Here you will find 7 crystals that contain oxygen together with their volume per atom, effective electron mass and band gap. Every value comes from an r2SCAN+D4 calculation run in the unnamed plane-wave code.

| crystal | volume per atom (Å³) | electron mass (mₑ) | band gap (eV) |
|---|---|---|---|
| Zn2AlAgS2O2 (Fmm2) | 15.7 | 0.2 | 0.6 |
| Ba2Sr2P2O (I4/mmm) | 28.3 | 0.3 | 0.9 |
| Cu2SO4 (Fddd) | 12.2 | 0.8 | 1.6 |
| ZnIn2O4 (spinel) | 12.6 | 0.2 | 2.0 |
| MgGaInO4 (Imma) | 11.5 | 0.3 | 3.0 |
| LaGaO3 (R-3c) | 11.7 | 0.5 | 4.5 |
| NaH3SeO5 (Cc) | 11.3 | 0.6 | 4.6 |

If you sort by band gap, NaH3SeO5 comes out on top with 4.6 eV, while Zn2AlAgS2O2 sits at the bottom with 0.6 eV. Crystals with a larger band gap tend to have a smaller volume per atom, though not in every case. One exception is Ba2Sr2P2O. Its band gap is larger than that of Zn2AlAgS2O2 (0.9 eV against 0.6 eV), yet its volume per atom is larger (28.3 Å³ against 15.7 Å³).